Results for crystals that contain barium: densities of states near the Fermi level

In this table you will find 8 crystals that contain barium. I computed their densities of states near the Fermi level with LDA, running SIESTA 5.4.2. The crystal structures had been relaxed beforehand with a different method, r2SCAN. I have included the mean atomic mass, but it was not calculated in the same sense as the other columns. It comes from the formula alone.

```
crystal           DOS within 0.2 eV of the Fermi level (states/eV per atom)  mean atomic mass (u)
KBaTi2O6 (Fm-3m)                                                      0.531                  36.8
BaNi3O4 (Cmmm)                                                        0.829                  47.2
Ba2Cu3O5 (Cmmm)                                                       0.338                  54.5
KBaTa2O6 (Fm-3m)                                                      0.161                  63.4
BaGa3Cu (I4mm)                                                        0.410                  82.0
BaCuGe3 (I4mm)                                                        0.232                  83.8
BaCuSn3 (I4mm)                                                        0.279                 111.4
Ba2Bi (I4/mmm)                                                        0.544                 161.2
```

- Knowing the density of states near the Fermi level of a crystal in this table tells us little about its mean atomic mass.
- Of the crystals in the table, BaNi3O4 has the highest density of states near the Fermi level (0.829 states/eV per atom) and KBaTa2O6 the lowest (0.161 states/eV per atom).
- The mean density of states near the Fermi level is 0.315 states/eV per atom for the 4 crystals that contain copper and 0.516 states/eV per atom for all others.